**Crystals that contain niobium: Poisson's ratio, elastic constant C11 and mean nearest-neighbour distance**

This table covers 10 crystals that contain niobium and gives Poisson's ratio, elastic constant C11 and mean nearest-neighbour distance for each. The values come from SevenNet-0 calculations run in SevenNet.

| crystal | Poisson's ratio | C11 (GPa) | mean nearest-neighbour distance (Å) |
|---|---|---|---|
| TaNbW4 (F-43m) | 0.40 | 299.3 | 2.798 |
| Nb3Bi (Pm-3n) | 0.39 | 196.3 | 2.779 |
| NbMo3 (P4/mmm) | 0.42 | 286.4 | 2.774 |
| NbCo6Mo (P-6m2) | 0.40 | 316.9 | 2.488 |
| Nb2SiC (R-3m) | 0.36 | 261.4 | 2.339 |
| NbMoSiC (P-6m2) | 0.39 | 292.5 | 2.297 |
| Ba2NbO4 (I4/mmm) | 0.29 | 146.3 | 2.253 |
| TaNbC2 (P-6) | 0.38 | 375.2 | 2.137 |
| NbAl4C4 (P-3m1) | 0.29 | 309.5 | 2.028 |
| Li2NbBiO6 (R-3) | 0.24 | 172.0 | 2.009 |

- Crystals with a higher Poisson's ratio tend to have a larger mean nearest-neighbour distance.
- NbCo6Mo and Nb3Bi go against this. NbCo6Mo has the higher Poisson's ratio (0.40 against 0.39) but the smaller mean nearest-neighbour distance (2.488 Å against 2.779 Å).
- NbMo3 has the highest Poisson's ratio in the table, 0.42. Li2NbBiO6 has the lowest Poisson's ratio, 0.24.
- The 3 crystals that contain molybdenum have a mean Poisson's ratio of 0.40. The others average 0.34.